## Fermi velocity, mean nearest-neighbour distance and density of states near the Fermi level of crystals that contain hafnium

This table brings together 13 crystals that contain hafnium and reports their Fermi velocity, mean nearest-neighbour distance and density of states near the Fermi level, which we compute with WC in SIESTA 5.4.2. We derive the mean atomic mass from the formula rather than from the calculations.

| crystal | structure | mean Fermi velocity (×10⁵ m/s) | mean nearest-neighbour distance (Å) | DOS within 0.2 eV of the Fermi level (states/eV per atom) | mean atomic mass (u) |
|---|---|---|---|---|---|
| HfMoCN | P3m1 | 3.951 | 2.1899 | 0.36 | 75.1 |
| HfAu2 | I4/mmm | 3.082 | 2.8777 | 0.51 | 190.8 |
| HfNbCN | P-6m2 | 6.077 | 2.1504 | 0.38 | 74.4 |
| HfNi2W | Pmmm | 3.625 | 2.6237 | 0.96 | 119.9 |
| HfFe2W | P4/mmm | 3.135 | 2.6083 | 0.78 | 118.5 |
| HfNiSi2 | P4/mmm | 5.137 | 2.6815 | 0.46 | 73.3 |
| HfN | rock salt | 11.141 | 2.2541 | 0.30 | 96.2 |
| YZrHf2 | Pmm2 | 2.819 | 3.1462 | 0.81 | 134.3 |
| HfSn | CsCl type | 3.645 | 3.0463 | 1.32 | 148.6 |
| HfCo | CsCl type | 3.845 | 2.6890 | 1.06 | 118.7 |
| Hf2NiCu | Amm2 | 2.180 | 2.6075 | 0.96 | 119.8 |
| HfCu2 | I4/mmm | 2.747 | 2.6111 | 0.49 | 101.9 |
| Hf2AlC | R-3m | 5.460 | 2.4357 | 0.29 | 99.0 |

- The table shows a tendency for the mean atomic mass to increase along with the mean nearest-neighbour distance.
- HfNiSi2 and Hf2NiCu run against this trend: HfNiSi2 has the larger mean nearest-neighbour distance (2.6815 Å against 2.6075 Å), yet its mean atomic mass is lower, 73.3 u against 119.8 u.
- The mean nearest-neighbour distance ranges from 2.1504 Å for HfNbCN to 3.1462 Å for YZrHf2.